**Volume per atom, longitudinal speed of sound, shear modulus and Poisson's ratio for a set of crystals of two elements**

Listed here are volume per atom, longitudinal speed of sound, shear modulus and Poisson's ratio for 9 crystals of two elements. They were obtained from calculations with CP2K at the PBE level.

| crystal | structure | volume per atom (Å³) | longitudinal speed of sound (km/s) | shear modulus (GPa) | Poisson's ratio |
|---|---|---|---|---|---|
| Au3Pd | Cu3Au type | 17.2 | 3.33 | 26 | 0.418 |
| MnF2 | rutile | 13.5 | 5.67 | 28 | 0.354 |
| AgSe3 | Im-3m | 21.8 | 4.06 | 30 | 0.311 |
| ZnS | zinc blende | 20.3 | 5.35 | 33 | 0.299 |
| ZrHf | WC type | 23.1 | 4.08 | 46 | 0.300 |
| PtAs2 | C2/c | 20.8 | 4.06 | 48 | 0.269 |
| TiAl3 | I4/mmm | 15.9 | 8.11 | 88 | 0.172 |
| HfO2 | fluorite | 10.8 | 6.19 | 121 | 0.294 |
| MoSi2 | P6_222 | 13.5 | 8.10 | 151 | 0.206 |

In general, the Poisson's ratio is lower where the shear modulus is higher. The relation is a tendency, not a rule. ZrHf and ZnS do not follow this tendency. ZrHf has the higher shear modulus (46 GPa against 33 GPa), but its Poisson's ratio (0.300) is higher than that of ZnS (0.299). The shear modulus ranges from 26 GPa for Au3Pd to 151 GPa for MoSi2.